We calculate electron affinity, band gap and ionisation energy for 8 films that contain silicon with PBE0@PBE, using GPAW, and list them below. All structures were relaxed with r2SCAN before these calculations.

| crystal | crystal structure | film | electron affinity (eV) | band gap (eV) | ionisation energy (eV) |
|---|---|---|---|---|---|
| SiO2(0001) | P3_221 | 7.3 Å | 3.802 | 6.41 | 10.208 |
| SiGeO4(110) | C222_1 | 14.9 Å | 3.007 | 6.98 | 9.985 |
| SnSiO4(010) | P2_12_12 | 7.4 Å | 4.532 | 4.21 | 8.741 |
| SiC(110) | zinc blende | 7.7 Å, H-capped | 2.387 | 3.68 | 6.068 |
| SiGe(110) | zinc blende | 3.9 Å, H-capped | 2.170 | 3.54 | 5.712 |
| Si3Sn(110) | C2/m | 7.7 Å, H-capped | 2.762 | 2.89 | 5.649 |
| SiGe5(010) | Imm2 | 6.1 Å, H-capped | 2.642 | 2.70 | 5.341 |
| HfSiC2(11-20) | R3m | 8.2 Å | 2.409 | 2.13 | 4.537 |

The band gap ranges from 2.13 eV for HfSiC2(11-20) to 6.98 eV for SiGeO4(110). Across the table, band gaps and ionisation energies mostly rise together. Compare SiGeO4(110) with SiO2(0001): the band gap of SiGeO4(110) is larger at 6.98 eV (against 6.41 eV), but its ionisation energy of 9.985 eV is lower than the 10.208 eV of SiO2(0001). The mean band gap is 5.87 eV for the 3 crystals that contain oxygen and 2.99 eV for all others.